Listed in this table are 9 crystals of space group P4mm, together with their minimum optical phonon frequency, formation energy and mean nearest-neighbour distance. All values were calculated with PBEsol using VASP 6.6.1.

| crystal | min. optical phonon at Γ (cm⁻¹) | formation energy (eV/atom) | mean nearest-neighbour distance (Å) |
|---|---|---|---|
| CsInBrCl | −34.8 | −1.3096 | 3.387 |
| BaCa2AsP | 37.2 | −1.0017 | 2.843 |
| ZnAlIn | 34.9 | 0.1415 | 2.684 |
| TiAlIrRu | 145.4 | −0.9007 | 2.599 |
| TaAlCu2 | 123.7 | −0.1273 | 2.554 |
| Al3NiPtRh | 82.9 | −0.8954 | 2.541 |
| Al4CoRh2Ru | 100.7 | −0.8720 | 2.527 |
| TiAlNiCu | 148.7 | −0.3696 | 2.513 |
| NaTi2PC | 102.6 | −0.3929 | 2.232 |

The largest mean nearest-neighbour distance in the table belongs to CsInBrCl (3.387 Å). The smallest is that of NaTi2PC (2.232 Å). As a rule, the minimum optical phonon frequency and the mean nearest-neighbour distance move in opposite directions in this table, although individual crystals may depart from this. An exception is found in TiAlIrRu and Al4CoRh2Ru. The minimum optical phonon frequency of TiAlIrRu is higher (145.4 cm⁻¹ against 100.7 cm⁻¹), but its mean nearest-neighbour distance, at 2.599 Å, is larger than that of Al4CoRh2Ru, at 2.527 Å.

A negative number among the tabulated phonon frequencies represents an imaginary frequency. It follows that the structure, in the form examined, is not a stable one.